For 17 crystals that contain sulfur I calculated shear modulus and minimum optical phonon frequency with Stillinger-Weber. The runs were done in LAMMPS, and the results are in the table.

```json
[
  {"crystal": "ZnCd3S4", "structure": "P-43m", "shear modulus (GPa)": 39, "min. optical phonon at Γ (cm⁻¹)": 130.31},
  {"crystal": "Zn2Cd2HgS5", "structure": "Cm", "shear modulus (GPa)": 32, "min. optical phonon at Γ (cm⁻¹)": 70.62},
  {"crystal": "CdHg3SeS3", "structure": "Amm2", "shear modulus (GPa)": 26, "min. optical phonon at Γ (cm⁻¹)": 57.98},
  {"crystal": "Zn3HgTeS3", "structure": "Cm", "shear modulus (GPa)": 29, "min. optical phonon at Γ (cm⁻¹)": 61.28},
  {"crystal": "Zn7SeS6", "structure": "Imm2", "shear modulus (GPa)": 26, "min. optical phonon at Γ (cm⁻¹)": 49.01},
  {"crystal": "Zn3Cd3SeS5", "structure": "Cm", "shear modulus (GPa)": 37, "min. optical phonon at Γ (cm⁻¹)": 75.38},
  {"crystal": "Hg2TeS", "structure": "R3m", "shear modulus (GPa)": 16, "min. optical phonon at Γ (cm⁻¹)": 45.12},
  {"crystal": "Cd7Te5SeS", "structure": "Cm", "shear modulus (GPa)": 23, "min. optical phonon at Γ (cm⁻¹)": 50.74},
  {"crystal": "Zn3Cd3Te4S2", "structure": "Pm", "shear modulus (GPa)": 26, "min. optical phonon at Γ (cm⁻¹)": 50.78},
  {"crystal": "Hg4TeS3", "structure": "Cm", "shear modulus (GPa)": 20, "min. optical phonon at Γ (cm⁻¹)": 46.13},
  {"crystal": "Hg6Se5S", "structure": "P3m1", "shear modulus (GPa)": 20, "min. optical phonon at Γ (cm⁻¹)": 22.40},
  {"crystal": "Cd5Te2Se2S", "structure": "Imm2", "shear modulus (GPa)": 26, "min. optical phonon at Γ (cm⁻¹)": 46.92},
  {"crystal": "Zn4Cd4Te7S", "structure": "Cm", "shear modulus (GPa)": 23, "min. optical phonon at Γ (cm⁻¹)": 45.56},
  {"crystal": "Hg4TeSe2S", "structure": "Cm", "shear modulus (GPa)": 18, "min. optical phonon at Γ (cm⁻¹)": 43.41},
  {"crystal": "CdZnS2", "structure": "P-4m2", "shear modulus (GPa)": 33, "min. optical phonon at Γ (cm⁻¹)": 131.57},
  {"crystal": "Zn7Te2Se2S3", "structure": "Imm2", "shear modulus (GPa)": 34, "min. optical phonon at Γ (cm⁻¹)": 47.91},
  {"crystal": "Cd2HgTe2S", "structure": "Imm2", "shear modulus (GPa)": 21, "min. optical phonon at Γ (cm⁻¹)": 56.41}
]
```

The highest minimum optical phonon frequency in the table belongs to CdZnS2 (131.57 cm⁻¹), the lowest to Hg6Se5S (22.40 cm⁻¹). Crystals with a higher shear modulus tend to have a higher minimum optical phonon frequency as well, though not without exceptions. Zn7Te2Se2S3 goes against this: its shear modulus is higher than that of CdHg3SeS3 (34 GPa against 26 GPa), yet its minimum optical phonon frequency is lower (47.91 cm⁻¹ against 57.98 cm⁻¹). The 9 crystals that contain zinc have a mean minimum optical phonon frequency of 73.60 cm⁻¹, the rest a mean of 46.14 cm⁻¹.